This table holds the shear modulus, mean nearest-neighbour distance and minimum optical phonon frequency of 12 crystals that contain gallium. All values were computed in UPET at the PET-OMAD-S level.

| crystal | structure | shear modulus (GPa) | mean nearest-neighbour distance (Å) | min. optical phonon at Γ (cm⁻¹) |
|---|---|---|---|---|
| GaAuPdSb | P3m1 | 23 | 2.663 | 65.73 |
| Al3GaSbAs3 | Cm | 34 | 2.476 | 54.81 |
| SrGaSiH | P3m1 | 39 | 2.101 | 129.21 |
| Ga5In2As7 | R3m | 31 | 2.475 | 27.51 |
| NaLi2Ga2 | I4/mmm | 14 | 2.637 | 48.71 |
| GaInP2 | R3m | 34 | 2.404 | 56.73 |
| Al2Ga3BN6 | P3m1 | 74 | 1.825 | 79.69 |
| Ga4SbAs2P | Pmm2 | 36 | 2.428 | 56.41 |
| Ga2InBi2Sb | P3m1 | 18 | 2.722 | 23.04 |
| AlGa7As5P3 | Cm | 39 | 2.391 | 47.28 |
| Li3GaPbTe4 | P-43m | 7 | 2.769 | 22.60 |
| Al3Ga2Sb4As | Imm2 | 29 | 2.604 | 45.60 |

The shear modulus and the mean nearest-neighbour distance tend to run against each other. A higher shear modulus usually comes with a smaller mean nearest-neighbour distance. GaAuPdSb and NaLi2Ga2 go the other way. Although the shear modulus of GaAuPdSb is higher (23 GPa versus 14 GPa), its mean nearest-neighbour distance of 2.663 Å is larger than the 2.637 Å found for NaLi2Ga2.